Crystals of space group P-62m compared by formation energy, elastic constant C12 and lattice parameter a

We use SIESTA to calculate, with LDA, the formation energy, elastic constant C12 and lattice parameter a of 6 crystals of space group P-62m. The table collects the results.

| crystal | formation energy (eV/atom) | C12 (GPa) | a (Å) |
|---|---|---|---|
| NaCaP | -0.89 | 26.0 | 7.2420 |
| Mg4AsBr5 | -1.51 | 42.8 | 7.6893 |
| Mg4AsBr3Cl2 | -1.61 | 47.4 | 7.3970 |
| Mg4AsCl5 | -1.72 | 50.6 | 7.3684 |
| MgAgP | -0.34 | 84.1 | 6.7009 |
| MgAuP | -0.34 | 119.3 | 6.7269 |

The 3 crystals that contain phosphorus have a mean formation energy of -0.52 eV/atom, while the others average -1.61 eV/atom. Crystals with a higher formation energy mostly have a smaller lattice parameter a. The tendency fails for Mg4AsBr5 against Mg4AsCl5: the formation energy of Mg4AsBr5 is higher (-1.51 eV/atom versus -1.72 eV/atom), and still its lattice parameter a is larger (7.6893 Å versus 7.3684 Å).